The formation energy and effective hole mass of 13 crystals of space group R3m appear in the table that follows. They come from calculations with PBEsol, carried out in Quantum ESPRESSO 7.5. The mean atomic mass is not a result of the calculations. It follows directly from the chemical formula.

<table>
<tr><th>crystal</th><th>formation energy (eV/atom)</th><th>hole mass (mₑ)</th><th>mean atomic mass (u)</th></tr>
<tr><td>Ba2AuN</td><td>−0.55</td><td>0.9</td><td>121.4</td></tr>
<tr><td>CdSnS2</td><td>−0.37</td><td>0.6</td><td>73.8</td></tr>
<tr><td>Zn2Cd3Se2S3</td><td>−0.65</td><td>0.2</td><td>72.2</td></tr>
<tr><td>AlInTeC</td><td>0.26</td><td>0.2</td><td>70.4</td></tr>
<tr><td>ZnAlAsSe</td><td>−0.55</td><td>0.2</td><td>61.6</td></tr>
<tr><td>Ti2AlNi2Sb</td><td>−0.59</td><td>0.8</td><td>60.3</td></tr>
<tr><td>Si3Ge7</td><td>0.01</td><td>0.1</td><td>59.3</td></tr>
<tr><td>AlBiO3</td><td>−2.16</td><td>1.4</td><td>56.8</td></tr>
<tr><td>AlGa3SbP3</td><td>−0.31</td><td>0.2</td><td>56.4</td></tr>
<tr><td>Ca3LaTa3O12</td><td>−3.11</td><td>1.3</td><td>52.3</td></tr>
<tr><td>YSc3In3N7</td><td>−1.08</td><td>0.4</td><td>47.6</td></tr>
<tr><td>YAsO3</td><td>−2.44</td><td>2.3</td><td>42.4</td></tr>
<tr><td>TiSi3C4</td><td>−0.17</td><td>0.7</td><td>22.5</td></tr>
</table>

As a general tendency, where the effective hole mass is larger, the formation energy is lower. This does not hold for every pair. Although the effective hole mass of TiSi3C4 (0.7 mₑ) is larger than that of Zn2Cd3Se2S3 (0.2 mₑ), the formation energy of TiSi3C4 is higher: −0.17 eV/atom against −0.65 eV/atom. Of the crystals listed, 3 contain oxygen. Their mean formation energy is −2.57 eV/atom, against −0.40 eV/atom for the others.